The table below gives the elastic constant C11, minimum optical phonon frequency and volume per atom of 18 crystals that contain chromium. I calculated all values with MACE-MPA-0 in MACE 0.3.16.

```
crystal	C11 (GPa)	min. optical phonon at Γ (cm⁻¹)	volume per atom (Å³)
TiCrC (P3m1)	325	183	11.2
CrMoB2 (I-4m2)	523	142	9.4
ZrCrN2 (P-3m1)	292	115	10.8
CrCoCuPb (F-43m)	109	114	15.3
TaCrCo (P3m1)	281	106	13.6
ZrTiCrN3 (P3m1)	390	100	10.0
HfTiCrN3 (P3m1)	397	96	9.8
NbCrMo2N4 (P-6m2)	626	96	9.9
TaCrWP3 (P3m1)	306	93	14.0
LiCrAsCl (P3m1)	68	87	18.3
Sr2CrMoO8 (I-4m2)	98	74	16.9
Zr3Ta2CrC6 (P3m1)	510	72	11.6
TaCrN2 (P-6)	271	71	10.0
Cr2AlSi (P6_3/mmc)	183	48	12.4
Cr4InAuSe8 (F-43m)	80	48	22.6
Cr2AlGe (P6_3/mmc)	110	41	13.7
Ta3CrN4 (R-3m)	332	-50	10.2
HfCrC2 (P4/mmm)	405	-227	10.6
```

A higher elastic constant C11 usually goes with a smaller volume per atom in this table. Zr3Ta2CrC6 does not fit this tendency: its elastic constant C11 is higher than that of TaCrN2 (510 GPa against 271 GPa), yet its volume per atom is larger (11.6 Å³ against 10.0 Å³). Averaged over the 3 crystals that contain molybdenum, the elastic constant C11 is 416 GPa. For the rest of the table, the mean is 271 GPa.

In the table below, a negative phonon frequency stands for an imaginary frequency. I take any such value to mean that the structure is not stable in this form.